The following table gives band gap, mean nearest-neighbour distance and interlayer binding energy for 7 sheets that contain sulfur. The values were obtained from r2SCAN+D3(BJ) calculations performed with VASP.

| crystal | form | band gap (eV) | mean nearest-neighbour distance (Å) | binding energy of the two layers (J/m²) |
|---|---|---|---|---|
| MoTeS | parallel, Te over a hollow | 0.0 | 2.52 | 0.45 |
| TaS2 | parallel, S over Ta | 0.0 | 2.47 | 0.41 |
| SnTeS | parallel, Te over Sn | 0.0 | 2.73 | 0.30 |
| SnSeS | parallel, Se over Sn | 1.0 | 2.63 | 0.26 |
| GaInSeS | parallel, Se over a hollow | 1.7 | 2.49 | 0.25 |
| SnS2 | turned 180°, S over S | 1.9 | 2.57 | 0.16 |
| In2SeS | parallel, S over Se | 1.8 | 2.58 | 0.15 |

Of the crystals listed, 3 contain selenium. Their mean band gap is 1.5 eV, while that of the others is 0.5 eV. Crystals with a larger band gap tend to have a lower interlayer binding energy. The tendency does not hold for SnS2 compared with In2SeS. Although the band gap of SnS2 is larger, 1.9 eV as opposed to 1.8 eV, its interlayer binding energy of 0.16 J/m² is higher than the 0.15 J/m² of In2SeS.